### Calculated maximum atomic spin moment, work function and density of states near the Fermi level of films with (11-20) faces

These are calculated values, not measured ones: maximum atomic spin moment, work function and density of states near the Fermi level for 7 films with (11-20) faces, computed with WC using SIESTA. All geometries come from an earlier relaxation with PBEsol.

| crystal | crystal structure | film | max. spin moment of an atom (μB) | work function (eV) | DOS within 0.2 eV of the Fermi level (states/eV per atom) |
|---|---|---|---|---|---|
| MnZnO2(11-20) | P-6m2 | 3.6 Å | 4.543 | 3.19 | 0.2 |
| CrCdSe2(11-20) | R3m | 6.2 Å | 4.127 | 4.58 | 0.4 |
| Mn2BiAs(11-20) | P-6m2 | 3.8 Å | 3.279 | 4.31 | 0.6 |
| CrPtTe2(11-20) | P-3m1 | 6.2 Å | 3.659 | 4.57 | 0.6 |
| FePt(11-20) | R-3m | 8.1 Å | 3.168 | 4.63 | 0.9 |
| CoCu(11-20) | WC type | 7.4 Å | 1.818 | 4.33 | 1.1 |
| CoAg(11-20) | WC type | 6.7 Å | 1.807 | 4.18 | 1.2 |

The maximum atomic spin moment ranges from 1.807 μB for CoAg(11-20) up to 4.543 μB for MnZnO2(11-20). The density of states near the Fermi level and the maximum atomic spin moment tend to move in opposite directions in this table.